# Table of mean nearest-neighbour distance and surface energy for films that contain lithium

For 7 films that contain lithium, the mean nearest-neighbour distance and surface energy were calculated with PET-MAD-S 1.6, using UPET 0.3.1. The table collects the results.

```
crystal          crystal structure    film  mean nearest-neighbour distance (Å)  surface energy (J/m²)
LiBi(110)                   P4/mmm   4.7 Å                               2.9395                   0.31
LiAlS2(11-20)                 P3m1   9.4 Å                               2.2207                   0.34
RbNaLi2O2(100)              Pmn2_1   3.4 Å                               2.0170                   0.50
Li2AgPb(110)                 F-43m   7.0 Å                               2.7585                   0.63
Li3LaSbP(11-20)               P3m1   8.9 Å                               2.6183                   0.75
Li2SiO3(110)                Cmc2_1  14.0 Å                               1.6988                   1.11
LiNiO2(001)               I4_1/amd   8.3 Å                               1.9047                   1.61
```

The mean nearest-neighbour distance ranges from 1.6988 Å for Li2SiO3(110) to 2.9395 Å for LiBi(110). In general, the surface energy is lower where the mean nearest-neighbour distance is larger, though not in every case. Li2AgPb(110) and LiAlS2(11-20) go against the tendency. With 2.7585 Å against 2.2207 Å, the mean nearest-neighbour distance of Li2AgPb(110) is larger, while its surface energy, 0.63 J/m², is higher than that of LiAlS2(11-20), 0.34 J/m².